**Crystals of the NiAs type: density and lattice parameter a**

Calculated with PET-OMat-S in UPET 0.3.1, the density and lattice parameter a of 15 crystals of the NiAs type are collected in the table below. Mean atomic masses in the table follow directly from the formulas and are not results of the calculations.

```
crystal  mean atomic mass (u)  density (g/cm³)  a (Å)
GaPb                    138.5             8.38  4.999
PtSi                    111.6            11.53  3.733
AlIr                    109.6            11.38  3.560
InSe                     96.9             6.05  4.113
PdSe                     92.7             8.21  3.842
MnTe                     91.3             6.52  4.230
RhAs                     88.9             8.91  3.724
FePd                     81.1             9.72  2.716
VSe                      65.0             6.01  3.731
AlAs                     51.0             4.52  3.757
CoSi                     43.5             5.80  3.387
BAs                      42.9             5.62  3.272
AlP                      29.0             2.98  3.572
BP                       20.9             3.34  3.088
AlN                      20.5             3.95  2.851
```

- The lattice parameter a ranges from 2.716 Å for FePd to 4.999 Å for GaPb.
- Taken over the whole table, a larger lattice parameter a is mostly found together with a higher mean atomic mass.
- With a mean atomic mass of 109.6 u, AlIr exceeds AlAs (51.0 u) in this respect, yet the lattice parameter a of AlIr, 3.560 Å, is smaller than that of AlAs, 3.757 Å.